### Crystals of space group C2/m: calculated density, formation energy and volume per atom

The following table gives calculated values of density, formation energy and volume per atom for 10 crystals of space group C2/m. The calculations were carried out in the unnamed code at the PBEsol level.

```
crystal       density (g/cm³)  formation energy (eV/atom)  volume per atom (Å³)
YGaO3                     5.1                      -2.780                  13.4
V3IrO8                    6.7                      -2.047                   9.8
YSc8Ga2BiN12              5.7                      -1.365                  11.6
Zr6C5                     6.6                      -0.916                  13.9
InAg3Bi2O6                7.8                      -0.852                  16.9
Sn3Se2S                   5.9                      -0.449                  25.4
W2S5O                     4.3                      -0.412                  26.1
Ta8Nb2B5                 13.1                      -0.365                  14.3
Sn8Te4Se3S                6.4                      -0.363                  28.2
HfZn3Al2Ga                6.7                      -0.158                  17.5
```

On the whole, the formation energy is higher where the volume per atom is larger, even if not every pair of crystals follows this pattern. One pair that departs from this trend is Sn3Se2S and Ta8Nb2B5. Although the volume per atom of Sn3Se2S is larger (25.4 Å³ compared with 14.3 Å³), its formation energy of -0.449 eV/atom is lower than the -0.365 eV/atom found for Ta8Nb2B5. Of all the crystals listed, Sn8Te4Se3S shows the largest volume per atom (28.2 Å³) and V3IrO8 the smallest (9.8 Å³). For the 3 crystals that contain sulfur, the mean volume per atom is 26.6 Å³, and for all other crystals in the table it is 13.9 Å³.